Crystals that contain gallium: density, formation energy and mean nearest-neighbour distance

This table collects 12 crystals that contain gallium together with their density, formation energy and mean nearest-neighbour distance. The values come from calculations with PBEsol, run in VASP. The mean atomic mass is worked out from the formula, not from the calculations.

```
crystal               density (g/cm³)  mean atomic mass (u)  formation energy (eV/atom)  mean nearest-neighbour distance (Å)
GaBi5 (P-62m)                    10.8                   186                      0.1002                               3.3156
Mn3Ga (I4/mmm)                    8.1                    59                     -0.0994                               2.5404
GaIn3Te4 (I422)                   6.5                   116                     -0.2133                               2.9867
YGa3O6 (R3)                       6.1                    39                     -2.3373                               1.9663
Ga4InSb4P (Cm)                    5.4                    91                     -0.1206                               2.5568
Al2Ga3Sb3N2 (Imm2)                5.4                    66                     -0.1077                               2.1614
ScGaIn2As4 (P3m1)                 5.0                    81                     -0.3406                               2.5649
Ga3NO3 (P6_3/m)                   4.9                    39                     -1.4823                               1.8537
NaGaGe2O6 (C2/c)                  4.8                    33                     -1.8635                               1.8312
Al3Ga3Sb2As4 (P3m1)               4.6                    69                     -0.2507                               2.4876
Ca4AlGa3Si4H4 (P3m1)              3.2                    32                     -0.4271                               2.0703
Mg10GaAs (Amm2)                   2.5                    32                     -0.0570                               2.9774
```

The mean nearest-neighbour distance runs from 1.8312 Å for NaGaGe2O6 up to 3.3156 Å for GaBi5. As a general tendency, the formation energy is higher where the mean nearest-neighbour distance is larger. The trend is not followed by ScGaIn2As4 and Al2Ga3Sb3N2. The mean nearest-neighbour distance of ScGaIn2As4 is larger (2.5649 Å, against 2.1614 Å for Al2Ga3Sb3N2), while the formation energy of ScGaIn2As4, at -0.3406 eV/atom, is lower than the -0.1077 eV/atom of Al2Ga3Sb3N2.